**Effective electron mass and density of crystals of four elements**

We ran r2SCAN+D3(BJ) calculations in the unnamed code for 8 crystals of four elements. The table shows the resulting effective electron mass and density.

```
crystal             electron mass (mₑ)  density (g/cm³)
BaSrTi2O6 (P4/mmm)                 0.6            5.662
LaAl2BiO6 (P-3m1)                  0.5            6.320
BiSbS2I2 (Pmn2_1)                  0.4            5.859
YSc2Ga2N5 (Imm2)                   0.4            5.715
Zn5CdTe5S (P3m1)                   0.2            5.570
GaCdCuS3 (Cm)                      0.1            4.652
GaCdCuS3 (Cc)                      0.1            4.652
AlGa3InAs5 (R3m)                   0.1            5.115
```

On the whole, the density is higher in crystals whose effective electron mass is larger. An example against the trend: BaSrTi2O6 has an effective electron mass of 0.6 mₑ, BiSbS2I2 one of 0.4 mₑ. The density of BaSrTi2O6 is 5.662 g/cm³, which is lower than 5.859 g/cm³ for BiSbS2I2. Some of these crystals exist only on paper. Calculations of this kind do not tell us which ones can be made.